Results for point defects in crystals that contain arsenic: defect formation energy, maximum shift of a host atom and outward shift of the neighbours

Listed here are defect formation energy, maximum shift of a host atom and outward shift of the neighbours for 9 point defects in crystals that contain arsenic. They were obtained from calculations with VASP 6.6.1 at the PBE level.

| crystal | crystal structure | defect | defect formation energy (eV) | max. shift of a host atom (Å) | mean outward shift of neighbours (Å) |
|---|---|---|---|---|---|
| Al4Sb2AsP | R3m | As vacancy, cell of 31 atoms | 3.568 | 1.02 | −0.3 |
| Al4SbAs2P | P3m1 | As vacancy (site 1 of 2), cell of 31 atoms | 3.456 | 1.15 | −0.4 |
| AlGa2As3 | P3m1 | As vacancy (next to 4 Ga), cell of 23 atoms | 2.904 | 0.55 | −0.2 |
| Al2AsP | P3m1 | P-on-Al antisite (next to 3 As and 1 P), +1.2% biaxial strain in the (0001) plane, cell of 36 atoms | 2.626 | 0.07 | 0.0 |
| AlGaSbAs | Pmm2 | Al vacancy, cell of 31 atoms | 2.567 | 0.48 | −0.3 |
| Al2SbAs | R3m | Al-on-Sb antisite, cell of 28 atoms | 2.306 | 0.17 | −0.1 |
| Ga6SbAs2P3 | P3m1 | Ga-on-P antisite (site 2 of 3), cell of 36 atoms | 1.739 | 0.04 | 0.0 |
| RuSbAs | Pmn2_1 | Sb-on-As antisite, −1% biaxial strain in the (010) plane, cell of 24 atoms | 0.462 | 0.14 | 0.1 |
| Mg3Cu3As4 | P-43m | Mg-on-Cu antisite, cell of 40 atoms | −0.815 | 0.72 | 0.2 |

Crystals with a higher defect formation energy tend to have a smaller outward shift of the neighbours, though not in every case. The As vacancy in AlGa2As3 and the Al vacancy in AlGaSbAs do not follow this tendency. The As vacancy in AlGa2As3 has the higher defect formation energy (2.904 eV against 2.567 eV), but its outward shift of the neighbours (−0.2 Å) is larger than that of the Al vacancy in AlGaSbAs (−0.3 Å).

The As vacancy in Al4Sb2AsP has the highest defect formation energy in this set (3.568 eV). The lowest value is that of the Mg-on-Cu antisite in Mg3Cu3As4 (−0.815 eV). A mean defect formation energy of 2.905 eV is found for the 6 crystals that contain aluminium, and one of 0.462 eV for the rest. Energies are for neutral defects, with the pure elements as the source and sink of exchanged atoms.